## Table of density and mean nearest-neighbour distance for crystals that contain barium

Calculated with r2SCAN in VASP 6.6.1, the density and mean nearest-neighbour distance of 9 crystals that contain barium are collected in the table below. Mean atomic masses in the table follow from the formulas and are not results of the calculations.

```
crystal	structure	mean atomic mass (u)	density (g/cm³)	mean nearest-neighbour distance (Å)
BaBr2	Pnma	99	4.77	3.290
Ba3Ge4	Cmmm	100	5.28	2.922
BaLiTeF	P4/nmm	73	4.88	2.732
Ba3WS6	Fm-3m	79	4.51	2.689
Ba2ZnWS6	Fm-3m	72	5.22	2.596
Ba2ZrTiO6	Cmcm	51	6.14	2.183
BaAlGeH	P3m1	59	4.60	2.148
Ba2VInO6	Fm-3m	54	6.65	2.118
BaSiSO6	F-43m	33	5.17	1.846
```

With 3.290 Å, BaBr2 has the largest mean nearest-neighbour distance listed, while BaSiSO6 has the smallest at 1.846 Å. The table shows a tendency for a higher mean atomic mass to go along with a larger mean nearest-neighbour distance. Compared with BaBr2, Ba3Ge4 has the higher mean atomic mass (100 u against 99 u), yet its mean nearest-neighbour distance, at 2.922 Å against 3.290 Å, is smaller.